We calculated the ionisation energy, electron affinity, mean nearest-neighbour distance and effective electron mass for 14 sheets that contain tin with rev-vdW-DF2 in VASP. The results are given in the table.

```json
[
  {"crystal": "SnSe2", "form": "single layer", "ionisation energy (eV)": 6.2, "electron affinity (eV)": 5.464, "mean nearest-neighbour distance (Å)": 2.7367, "electron mass (mₑ)": 0.3},
  {"crystal": "Sn2TeSe", "form": "2 layers", "ionisation energy (eV)": 4.4, "electron affinity (eV)": 3.769, "mean nearest-neighbour distance (Å)": 2.8355, "electron mass (mₑ)": 0.1},
  {"crystal": "Sn2BiSb3Te8", "form": "single layer", "ionisation energy (eV)": 5.1, "electron affinity (eV)": 4.476, "mean nearest-neighbour distance (Å)": 3.0660, "electron mass (mₑ)": 0.1},
  {"crystal": "SnS2", "form": "3 layers", "ionisation energy (eV)": 6.8, "electron affinity (eV)": 5.471, "mean nearest-neighbour distance (Å)": 2.5932, "electron mass (mₑ)": 0.4},
  {"crystal": "Ge3SnSe4", "form": "2 layers", "ionisation energy (eV)": 4.8, "electron affinity (eV)": 3.924, "mean nearest-neighbour distance (Å)": 2.5941, "electron mass (mₑ)": 0.2},
  {"crystal": "SnPS3", "form": "2 layers", "ionisation energy (eV)": 5.9, "electron affinity (eV)": 4.303, "mean nearest-neighbour distance (Å)": 2.2239, "electron mass (mₑ)": 0.7},
  {"crystal": "GeSnSb4Te8", "form": "2 layers", "ionisation energy (eV)": 4.8, "electron affinity (eV)": 4.449, "mean nearest-neighbour distance (Å)": 3.0226, "electron mass (mₑ)": 0.1},
  {"crystal": "V2Sn3O8", "form": "3 layers", "ionisation energy (eV)": 5.8, "electron affinity (eV)": 3.733, "mean nearest-neighbour distance (Å)": 1.8358, "electron mass (mₑ)": 2.5},
  {"crystal": "Sn4TeSe2S", "form": "2 layers", "ionisation energy (eV)": 4.3, "electron affinity (eV)": 3.854, "mean nearest-neighbour distance (Å)": 2.7613, "electron mass (mₑ)": 0.2},
  {"crystal": "GeSnBi4Te8", "form": "2 layers", "ionisation energy (eV)": 5.1, "electron affinity (eV)": 4.542, "mean nearest-neighbour distance (Å)": 3.0621, "electron mass (mₑ)": 0.1},
  {"crystal": "Sn2SeS3", "form": "2 layers", "ionisation energy (eV)": 6.3, "electron affinity (eV)": 5.502, "mean nearest-neighbour distance (Å)": 2.6167, "electron mass (mₑ)": 0.4},
  {"crystal": "GeSnS2", "form": "2 layers", "ionisation energy (eV)": 4.9, "electron affinity (eV)": 4.074, "mean nearest-neighbour distance (Å)": 2.4999, "electron mass (mₑ)": 0.3},
  {"crystal": "SnO2", "form": "2 layers", "ionisation energy (eV)": 8.5, "electron affinity (eV)": 6.298, "mean nearest-neighbour distance (Å)": 2.1156, "electron mass (mₑ)": 0.3},
  {"crystal": "Sn2SbS2I3", "form": "2 layers", "ionisation energy (eV)": 5.5, "electron affinity (eV)": 4.557, "mean nearest-neighbour distance (Å)": 2.7662, "electron mass (mₑ)": 0.3}
]
```

When the crystals were compared by ionisation energy and by electron affinity, a higher ionisation energy was mostly matched by a larger electron affinity. This did not hold for V2Sn3O8 and GeSnSb4Te8. Although the ionisation energy was higher for V2Sn3O8 (5.8 eV) than for GeSnSb4Te8 (4.8 eV), the electron affinity of V2Sn3O8 (3.733 eV) was smaller than that of GeSnSb4Te8 (4.449 eV). At one end of the range stood SnO2, with an electron affinity of 6.298 eV, the largest electron affinity in the table. At the other end stood V2Sn3O8, with 3.733 eV.